**Crystals with the Heusler structure: density of states near the Fermi level and Fermi velocity**

Listed below are the density of states near the Fermi level and Fermi velocity of 8 crystals with the Heusler structure, as calculated in FLEUR with LDA (VWN). Structural relaxation had been carried out beforehand with PBEsol, and the resulting structures were used without further change. The column for the mean atomic mass is derived from the formula of each crystal rather than from the calculations.

| crystal | mean atomic mass (u) | DOS within 0.2 eV of the Fermi level (states/eV per atom) | mean Fermi velocity (×10⁵ m/s) |
|---|---|---|---|
| Ti2VPt | 85 | 1.1 | 2.31 |
| Ti2PtMo | 97 | 0.4 | 3.60 |
| ScPd2Sn | 94 | 0.5 | 4.91 |
| V2MnSi | 46 | 1.4 | 2.31 |
| LiIn2Rh | 85 | 0.4 | 9.05 |
| TaWMo2 | 139 | 0.5 | 7.28 |
| Eu2AuGe | 143 | 2.9 | 0.93 |
| LiAlAu2 | 107 | 0.2 | 12.87 |

The highest density of states near the Fermi level in the table belongs to Eu2AuGe, at 2.9 states/eV per atom, while the lowest is that of LiAlAu2, at 0.2 states/eV per atom. The Fermi velocity and the density of states near the Fermi level tend to move in opposite directions: crystals with a higher Fermi velocity mostly show a lower density of states near the Fermi level. Compared with Ti2PtMo, TaWMo2 has the higher Fermi velocity (7.28 ×10⁵ m/s against 3.60 ×10⁵ m/s) and nevertheless the higher density of states near the Fermi level (0.5 states/eV per atom against 0.4 states/eV per atom), contrary to the tendency.